## Worked example: band gaps of crystals of space group Cm that contain gold

Using VASP at the LAK level, we computed the band gaps of 8 crystals of space group Cm that contain gold. The table collects these results. The structures used here were not relaxed with the same method: they had been relaxed with PBEsol beforehand. No calculation is behind the mean atomic mass. The formula of each crystal determines it.

| crystal | band gap (eV) | mean atomic mass (u) |
|---|---|---|
| K4AgAuSbP | 1.48 | 76.75 |
| K4AgAuBiSb | 1.39 | 99.00 |
| InAuPd3 | 0.00 | 126.21 |
| K4AgAuSbAs | 1.49 | 82.24 |
| InAg3Au | 0.00 | 127.08 |
| CsAuBr2Cl | 0.39 | 105.03 |
| In2AuSb3 | 0.00 | 131.98 |
| Au3Sn2Sb2 | 0.00 | 153.12 |

Crystals with a higher mean atomic mass mostly have a smaller band gap, although this is a tendency rather than a strict rule. K4AgAuSbAs and K4AgAuSbP go against this. The mean atomic mass is higher for K4AgAuSbAs (82.24 u) than for K4AgAuSbP (76.75 u), whereas the band gap of K4AgAuSbAs, 1.49 eV, is larger than that of K4AgAuSbP, 1.48 eV. Split the table into the 3 crystals that contain potassium and the rest. The mean band gap is 1.45 eV in the first group and 0.08 eV in the second.